# Computed band gap and electron affinity of films that contain aluminium

For 15 films that contain aluminium, the table reports band gap and electron affinity. All entries come from HSE06 calculations run in VASP. All crystal structures had been relaxed with PBEsol before these calculations.

```
crystal          crystal structure    film  band gap (eV)  electron affinity (eV)
Al3SbAs2(100)                 Imm2   6.2 Å           0.71                   4.936
Al2SbAs(11-20)                 R3m  10.5 Å           1.05                   4.343
AlAs(11-20)               wurtzite   6.0 Å           1.63                   4.277
AlGa2As3(11-20)               P3m1  10.1 Å           1.36                   4.144
AlAgS2(110)                  I-42d   6.0 Å           2.76                   4.034
Al2GaAs3(100)                 Imm2   8.0 Å           1.78                   3.915
Al2AsP(11-20)                 P3m1   9.8 Å           2.34                   3.690
Al2PN(11-20)                  P3m1   8.6 Å           1.95                   3.545
Al5SbAs4(11-20)                R3m   4.1 Å           2.46                   3.520
Al5As3P2(100)                I-4m2   4.0 Å           2.69                   3.486
AlAgSeS(010)                    Cc   4.1 Å           3.55                   3.226
AlH3(11-20)                   R-3c   4.4 Å           4.16                   2.971
AlBN2(010)                  Pmc2_1   5.0 Å           2.98                   2.915
YSc2AlN4(010)                   Cm   6.3 Å           2.47                   1.759
YAlN2(11-20)                  R-3m   6.4 Å           2.28                   1.642
```

Al3SbAs2(100) has the largest electron affinity in the table, at 4.936 eV, and YAlN2(11-20) the smallest, at 1.642 eV. In general, a larger electron affinity goes with a smaller band gap in this table. AlAgS2(110) and YAlN2(11-20) run against this tendency: AlAgS2(110) has the larger electron affinity of the two (4.034 eV against 1.642 eV), yet its band gap is larger (2.76 eV against 2.28 eV). The comparison of AlAgSeS(010) with YSc2AlN4(010) runs against the tendency too: electron affinity is 3.226 eV for AlAgSeS(010) and 1.759 eV for YSc2AlN4(010), so AlAgSeS(010) has the larger electron affinity, but band gap is 3.55 eV for AlAgSeS(010) and 2.47 eV for YSc2AlN4(010), which makes it larger for AlAgSeS(010). The 4 crystals that contain nitrogen have a mean electron affinity of 2.465 eV, the others one of 3.867 eV.